For 17 crystals of space group P4/mmm that contain silver, we calculated the density and mean nearest-neighbour distance with PET-OMat-S in UPET 0.3.1, and the results are gathered in the table below. The mean atomic mass follows from the formula and does not depend on the calculations.

<table>
<tr><th>crystal</th><th>mean atomic mass (u)</th><th>density (g/cm³)</th><th>mean nearest-neighbour distance (Å)</th></tr>
<tr><td>Zn5Ni4Ag</td><td>67.0</td><td>8.658</td><td>2.538</td></tr>
<tr><td>InAg6Si</td><td>98.8</td><td>9.097</td><td>2.884</td></tr>
<tr><td>AgPt</td><td>151.5</td><td>15.218</td><td>2.812</td></tr>
<tr><td>Ni4CuAgSb2</td><td>81.2</td><td>9.526</td><td>2.608</td></tr>
<tr><td>Al3Ag</td><td>47.2</td><td>4.691</td><td>2.844</td></tr>
<tr><td>InAg6Sn</td><td>110.1</td><td>9.508</td><td>3.000</td></tr>
<tr><td>Al4CoNi2Ag</td><td>49.0</td><td>6.256</td><td>2.532</td></tr>
<tr><td>Ag2AuPt3</td><td>166.3</td><td>16.650</td><td>2.811</td></tr>
<tr><td>InAg2Au</td><td>131.9</td><td>11.552</td><td>2.931</td></tr>
<tr><td>Ti6AgAu</td><td>74.0</td><td>7.235</td><td>2.876</td></tr>
<tr><td>ScHfAg2</td><td>109.8</td><td>9.089</td><td>2.963</td></tr>
<tr><td>Ti3Ag5</td><td>85.4</td><td>8.156</td><td>2.837</td></tr>
<tr><td>Al4CuAg</td><td>46.6</td><td>4.323</td><td>2.546</td></tr>
<tr><td>Al2CuAg</td><td>56.3</td><td>6.169</td><td>2.758</td></tr>
<tr><td>LiZnAg2</td><td>72.0</td><td>7.523</td><td>2.743</td></tr>
<tr><td>Cs2AgSbI6</td><td>125.7</td><td>4.593</td><td>3.225</td></tr>
<tr><td>ScAgF4</td><td>38.1</td><td>3.556</td><td>2.193</td></tr>
</table>

Crystals with a larger mean nearest-neighbour distance mostly have a higher mean atomic mass as well, although this is a tendency rather than a strict rule. Compare Al3Ag with Ni4CuAgSb2. Although the mean nearest-neighbour distance of Al3Ag (2.844 Å) is larger than that of Ni4CuAgSb2 (2.608 Å), the mean atomic mass of Al3Ag (47.2 u) is lower than that of Ni4CuAgSb2 (81.2 u). Likewise, InAg6Si and Ag2AuPt3 do not follow the tendency. With 2.884 Å, the mean nearest-neighbour distance of InAg6Si is larger than the 2.811 Å of Ag2AuPt3, but its mean atomic mass of 98.8 u is lower than the 166.3 u found for Ag2AuPt3. The mean nearest-neighbour distance of Ag2AuPt3 (2.811 Å) is close to that of Ti3Ag5 (2.837 Å). Their mean atomic mass, however, is quite different, 166.3 u for Ag2AuPt3 and 85.4 u for Ti3Ag5.